**Computed densities of states near the Fermi level for crystals that contain copper**

The densities of states near the Fermi level below are computed values. We got them with LDA+U in GPAW, for 8 crystals that contain copper. The geometries here were relaxed with PBEsol first. These calculations used them as they were. The mean atomic mass is just the formula, worked out. No calculation needed.

\begin{tabular}{lrrr}
\hline
crystal & structure & mean atomic mass (u) & DOS within 0.2 eV of the Fermi level (states/eV per atom) \\
\hline
BaYCuRuO5 & P4mm & 52.3 & 0.430 \\
BaYCrCuO5 & P4mm & 46.9 & 0.161 \\
GaCuO2 & R3m & 41.3 & 0.291 \\
ZnCu3O4 & Pmm2 & 40.0 & 0.426 \\
CuO & P4\_2/mmc & 39.8 & 0.501 \\
MnCoCu2O4 & I-4m2 & 38.1 & 0.538 \\
Sc2CuSO3 & P-6m2 & 33.4 & 0.272 \\
Mg3CuO4 & Pm-3m & 25.1 & 0.165 \\
\hline
\end{tabular}

The density of states near the Fermi level runs from 0.161 states/eV per atom for BaYCrCuO5 up to 0.538 states/eV per atom for MnCoCu2O4. What about the density of states near the Fermi level and the mean atomic mass? In this table I don't see a clear link between them. BaYCuRuO5 and ZnCu3O4 have nearly equal densities of states near the Fermi level, 0.430 states/eV per atom and 0.426 states/eV per atom. Their mean atomic masses differ clearly, 52.3 u and 40.0 u.